UPET calculations at the PET-OMat-S level gave the elastic constant C44 and maximum zone-centre phonon frequency without LO shift of the 19 crystals that contain fluorine listed here.

```
crystal,structure,C44 (GPa),"max. phonon at Γ, no LO shift (cm⁻¹)"
HfNiF6,Fm-3m,19.72,670.66
ZrNiF6,Fm-3m,18.63,655.89
Cs4CrPtF12,R-3m,5.40,601.66
MnZnF6,Fm-3m,20.04,600.14
MnPbPF,P4/nmm,31.04,586.91
Cs2ZrNi3F12,R-3m,23.32,579.18
Cs2ZrFe3F12,R-3m,16.05,567.17
ZrNbF6,Fm-3m,0.27,555.48
Li3CoF6,R-3,31.29,547.52
K2CoAgF6,Fm-3m,9.17,513.27
VCrCl2F6,Fm-3m,16.40,483.75
VMoCl2F6,Fm-3m,4.22,479.58
CrCdF4,I4/mcm,29.60,445.73
RbCaF3,cubic perovskite,19.81,376.03
Cs2TlNiF6,Fm-3m,19.20,361.80
CsCaF3,cubic perovskite,23.40,332.62
CaClF,P4/nmm,27.81,327.66
Ag2F,CdI2 type,12.73,229.63
KF,rock salt,13.76,168.22
```

The highest elastic constant C44 belongs to Li3CoF6, the lowest to ZrNbF6. No clear trend links maximum zone-centre phonon frequency without LO shift and elastic constant C44 across these crystals. Cs4CrPtF12 (601.66 cm⁻¹) and MnZnF6 (600.14 cm⁻¹) nearly match in maximum zone-centre phonon frequency without LO shift. In elastic constant C44 they differ clearly, 5.40 GPa against 20.04 GPa.